Each row is one of 10 point defects in crystals that contain tellurium. The columns give change in volume per atom and distance to the site's neighbours. Every value was calculated with PET-OMat-S, using UPET.

```
crystal    crystal structure                      defect  change in volume (%)  mean distance to neighbours (Å)
Cd4TeSeS2              I-42m   P-doped, cell of 32 atoms                 -1.87                            2.506
MgPbTeSe                 R3m  Al-doped, cell of 28 atoms                 -1.47                            2.813
B2Te5                   I4/m  As-doped, cell of 28 atoms                 -1.16                            2.921
Pb3TeSe2                C2/m  Na-doped, cell of 30 atoms                 -1.00                            3.147
GeSb2Te4                R-3m  Br-doped, cell of 28 atoms                  0.24                            3.305
Al4Te2SeS                 Pm   P-doped, cell of 32 atoms                  0.61                            2.325
MnTe2                   Pa-3  As-doped, cell of 24 atoms                  0.72                            2.591
HgTe             zinc blende  Bi-doped, cell of 32 atoms                  1.75                            3.064
Cd4TeSe3                  Cm                    12.5% Sb                  3.37                            2.852
Bi2TeO2               I4/mmm                     5.56% P                  3.48                            2.649
```

There is no clear pattern between the distance to the site's neighbours and the change in volume per atom in this data.